**Table of defect formation energy and density of states near the Fermi level for point defects in crystals that contain niobium**

Here are 19 point defects in crystals that contain niobium. The defect formation energy and density of states near the Fermi level in each row come from PBEsol calculations run in VASP.

```
crystal     crystal structure                                                                                         defect  defect formation energy (eV)  DOS within 0.4 eV of the Fermi level (states/eV per atom)
NbN                   WC type                                                               H interstitial, cell of 37 atoms                          0.70                                                      0.097
Sr2NbRuO6                I4/m                                                            Nb-on-Sr antisite, cell of 30 atoms                          3.83                                                      0.223
Nb2AsP                   Imm2  Nb vacancy (next to 2 As and 4 P), −0.75% biaxial strain in the (001) plane, cell of 35 atoms                          4.36                                                      0.445
Hf2NbMoN4               P-6m2                                                            Mo-on-Hf antisite, cell of 32 atoms                          2.16                                                      0.395
Nb5Te4                   I4/m                                                               C interstitial, cell of 28 atoms                          1.72                                                      0.616
NbW2CN2                    C2                                                                    W vacancy, cell of 23 atoms                          1.82                                                      0.249
NbWSi3Ge                   Pm                                           Nb vacancy (next to 2 Ge and 8 Si), cell of 23 atoms                          3.85                                                      0.329
TaNbC2                  P-6m2                                                              Ta interstitial, cell of 33 atoms                          4.68                                                      0.385
NbO                     Pm-3m                                                               H interstitial, cell of 25 atoms                         -0.51                                                      0.369
Hf3Nb5N8                 Pmm2                                                     Nb vacancy (site 3 of 4), cell of 31 atoms                          2.17                                                      0.294
Ti2NbAl9                 C2/m                                                            Nb-on-Ti antisite, cell of 36 atoms                         -0.07                                                      0.328
NbSiC2                    R3m                                                               O interstitial, cell of 29 atoms                         -1.34                                                      0.388
ScNbC2                   R-3m                                                            Sc-on-Nb antisite, cell of 28 atoms                          1.37                                                      0.233
NbV3O8                   Cmmm                                                      O vacancy (site 2 of 3), cell of 23 atoms                          4.50                                                      0.507
Nb3CrS6                P6_322                                                     Nb vacancy (site 1 of 2), cell of 39 atoms                          4.43                                                      0.274
HfTa2Nb3N6               Amm2                                              Nb-on-Ta antisite (site 2 of 2), cell of 24 atoms                         -0.22                                                      0.276
Ti4Nb3Al9              P4/mmm                                              Ti-on-Nb antisite (site 1 of 2), cell of 32 atoms                         -0.28                                                      0.650
Hf2Ti2NbN5                 Cm                                              Ti-on-Hf antisite (site 2 of 2), cell of 30 atoms                          0.12                                                      0.386
ZrNbCN                 P4/mmm                                                                    N vacancy, cell of 31 atoms                          3.14                                                      0.373
```

No clear link between the defect formation energy and the density of states near the Fermi level shows up in these rows. The density of states near the Fermi level ranges from 0.097 states/eV per atom for the H interstitial in NbN up to 0.650 states/eV per atom for the Ti-on-Nb antisite in Ti4Nb3Al9. The defect formation energy of the O vacancy in NbV3O8 is 4.50 eV, that of the Nb vacancy in Nb3CrS6 4.43 eV, close to each other. Yet the density of states near the Fermi level is 0.507 states/eV per atom for the O vacancy in NbV3O8 and 0.274 states/eV per atom for the Nb vacancy in Nb3CrS6.

All defects here are neutral. Their energies assume atoms are exchanged with the pure elements.